Each row gives distance to the site's neighbours and maximum gap near the Fermi level for one of 7 point defects in crystals that contain zinc. The numbers were calculated with PBE+D3(BJ), using CP2K.

| crystal | crystal structure | defect | mean distance to neighbours (Å) | max. gap near the Fermi level (eV) |
|---|---|---|---|---|
| ZnCd2HgTe4 | I-4 | Ga-doped, cell of 32 atoms | 2.782 | 0.366 |
| ZnTe | zinc blende | 3.7% Al | 2.661 | 1.132 |
| Zn2HgTe2Se | I-4m2 | Li-doped, cell of 30 atoms | 2.639 | 0.468 |
| MgZn2Cd2Te5 | Imm2 | 20% As | 2.558 | 0.769 |
| Zn4Se3S | Cm | 16.7% As | 2.418 | 1.086 |
| Zn5CdS6 | R3m | 20% Al | 2.325 | 1.498 |
| Zn6SeS5 | P3m1 | Al-doped, cell of 36 atoms | 2.293 | 1.295 |

The maximum gap near the Fermi level ranges from 0.366 eV for Ga-doped ZnCd2HgTe4 to 1.498 eV for Zn5CdS6 with 20% Al. A larger distance to the site's neighbours mostly goes with a smaller maximum gap near the Fermi level here. ZnTe with 3.7% Al and MgZn2Cd2Te5 with 20% As go against this tendency. ZnTe with 3.7% Al has the larger distance to the site's neighbours (2.661 Å against 2.558 Å), but its maximum gap near the Fermi level is larger (1.132 eV against 0.769 eV). Averaged over the 3 crystals that contain sulfur, the maximum gap near the Fermi level is 1.293 eV. For the rest it is 0.684 eV.